Summary of computed band gap, effective hole mass and effective electron mass for crystals that contain gallium

Calculations with revPBE, carried out in VASP 6.6.1, gave the band gap, effective hole mass and effective electron mass of 6 crystals that contain gallium shown in the table. All crystal structures had been relaxed with PBE before these calculations. The mean atomic mass in the table was obtained from the chemical formula and was not a result of the calculations.

```json
[
  {"crystal": "Sc2GaH9", "structure": "P-3m1", "band gap (eV)": 2.1, "hole mass (mₑ)": 0.7, "electron mass (mₑ)": 1.29, "mean atomic mass (u)": 14},
  {"crystal": "Y2GaH9", "structure": "P-3m1", "band gap (eV)": 2.3, "hole mass (mₑ)": 0.6, "electron mass (mₑ)": 0.90, "mean atomic mass (u)": 21},
  {"crystal": "AlGaWO6", "structure": "P-42_1m", "band gap (eV)": 1.3, "hole mass (mₑ)": 1.8, "electron mass (mₑ)": 0.75, "mean atomic mass (u)": 42},
  {"crystal": "YGaO3", "structure": "R-3c", "band gap (eV)": 3.8, "hole mass (mₑ)": 1.2, "electron mass (mₑ)": 0.50, "mean atomic mass (u)": 41},
  {"crystal": "GaBiO3", "structure": "R-3c", "band gap (eV)": 2.4, "hole mass (mₑ)": 1.0, "electron mass (mₑ)": 0.45, "mean atomic mass (u)": 65},
  {"crystal": "Al3Ga2BN6", "structure": "P3m1", "band gap (eV)": 2.9, "hole mass (mₑ)": 0.8, "electron mass (mₑ)": 0.32, "mean atomic mass (u)": 26}
]
```

The effective electron mass was largest for Sc2GaH9 (1.29 mₑ) and smallest for Al3Ga2BN6 (0.32 mₑ). The band gap tended to be smaller where the effective electron mass was larger, with some exceptions. Compared with AlGaWO6, Sc2GaH9 had a larger effective electron mass (1.29 mₑ against 0.75 mₑ) but a larger band gap (2.1 eV against 1.3 eV), contrary to the trend.

Band gaps calculated with revPBE are usually smaller than measured ones.